# How crystals of three elements compare: formation energy, Young's modulus, transverse speed of sound and Poisson's ratio

SevenNet was used to compute the formation energy, Young's modulus, transverse speed of sound and Poisson's ratio of 12 crystals of three elements with SevenNet-l3i5. The table collects the results.

```
crystal  structure  formation energy (eV/atom)  Young's modulus (GPa)  transverse speed of sound (km/s)  Poisson's ratio
InCdAg2       Pmm2                       -0.04                     20                             0.877             0.44
MnFe6Co     P4/mmm                       -0.04                    156                             2.726             0.29
AgAu2Pd      P-6m2                       -0.06                     82                             1.415             0.41
HfFe2W      P4/mmm                       -0.07                    118                             1.774             0.40
GeSnS2      P4/mmm                       -0.28                     72                             2.439             0.30
VSbSe4        Imma                       -0.39                     29                             1.432             0.34
Y6Al2O       Fm-3m                       -0.87                     53                             2.067             0.35
TaNbN2       P-3m1                       -0.96                    438                             3.891             0.27
Ca3PbO       Pm-3m                       -1.56                     84                             2.602             0.27
Zr2HfN3       Immm                       -1.75                    317                             3.644             0.29
YAsO4     I4_1/amd                       -2.36                    137                             3.362             0.32
YNbO4       P2_1/c                       -3.00                    198                             3.897             0.30
```

The formation energy and the transverse speed of sound tend to move in opposite directions. Where the formation energy is higher, the transverse speed of sound is usually lower. MnFe6Co and VSbSe4 go against the trend. The formation energy is -0.04 eV/atom for MnFe6Co and -0.39 eV/atom for VSbSe4. But the transverse speed of sound is 2.726 km/s for MnFe6Co and 1.432 km/s for VSbSe4, so it is higher for MnFe6Co. Split the table in two. The 3 crystals that contain yttrium average -2.08 eV/atom in formation energy, the rest -0.57 eV/atom.